## Computed band gaps for a set of crystals that contain tellurium

For 11 crystals that contain tellurium, the band gaps given below were obtained from PBEsol+U calculations performed with VASP. The structures entering these calculations had been optimized with r2SCAN. Only the mean atomic mass is taken directly from the formula rather than from the calculations.

| crystal | band gap (eV) | mean atomic mass (u) |
|---|---|---|
| ZnAu2GeTe4 (I-4) | 0.000 | 130 |
| ZnCdTe2 (Pmn2_1) | 0.859 | 108 |
| ZnCdHgTe3 (Imm2) | 0.215 | 127 |
| BeTe (zinc blende) | 1.887 | 68 |
| ZnBeTe2 (P-4m2) | 1.772 | 82 |
| ZnTe (zinc blende) | 1.341 | 96 |
| Zn6Te3Se2S (P3m1) | 0.678 | 80 |
| Mn2TeSe (P4/mmm) | 0.480 | 79 |
| Li2AlInTe4 (I-4) | 1.783 | 83 |
| Hg6Te3Se2S (P3m1) | 0.000 | 148 |
| AlInAg2Te4 (I-4) | 0.550 | 108 |

Crystals with a larger band gap tend to have a lower mean atomic mass. Not all crystals follow this pattern. The band gap is larger for ZnTe (1.341 eV) than for Mn2TeSe (0.480 eV), whereas the mean atomic mass of ZnTe (96 u) is higher than that of Mn2TeSe (79 u).